Calculated shear modulus, density and Poisson's ratio across crystals that contain caesium

Here we have 11 crystals that contain caesium. Their shear modulus, density and Poisson's ratio were computed with PET-OMAD-S, using UPET.

| crystal | structure | shear modulus (GPa) | density (g/cm³) | Poisson's ratio |
|---|---|---|---|---|
| CsYSe2 | R-3m | 23.5 | 5.06 | 0.24 |
| CsSb2 | cubic Laves | 20.1 | 6.35 | 0.27 |
| CsLaSe2 | R-3m | 14.3 | 5.10 | 0.31 |
| CsInSe2 | I4/mcm | 11.2 | 5.23 | 0.26 |
| Cs3BrCl2 | P-3m1 | 9.5 | 4.33 | 0.26 |
| Cs2CdPbBr6 | P4/mmm | 9.2 | 4.80 | 0.32 |
| Cs3Br2Cl | P-3m1 | 9.1 | 4.49 | 0.26 |
| CsPbI2Cl | P4/mmm | 6.6 | 4.75 | 0.34 |
| Cs4HgP2 | R-3m | 6.2 | 4.39 | 0.32 |
| CsI | rock salt | 3.8 | 3.88 | 0.32 |
| CsRb3 | Fm-3m | 1.6 | 1.79 | 0.36 |

The shear modulus runs from 1.6 GPa for CsRb3 up to 23.5 GPa for CsYSe2. There is a clear tendency in the table for a higher shear modulus to come with a higher density. The tendency does not hold for Cs3BrCl2 and CsPbI2Cl. The shear modulus is 9.5 GPa for Cs3BrCl2 and 6.6 GPa for CsPbI2Cl, while the density is 4.33 g/cm³ and 4.75 g/cm³ respectively, so the density of Cs3BrCl2 is lower. CsInSe2 and CsYSe2 form one more exception. Although CsYSe2 has the higher shear modulus (23.5 GPa, compared with 11.2 GPa for CsInSe2), the density of CsYSe2 is lower, at 5.06 g/cm³ against 5.23 g/cm³. A mean shear modulus of 16.3 GPa holds for the 3 crystals that contain selenium, while the rest average 8.3 GPa.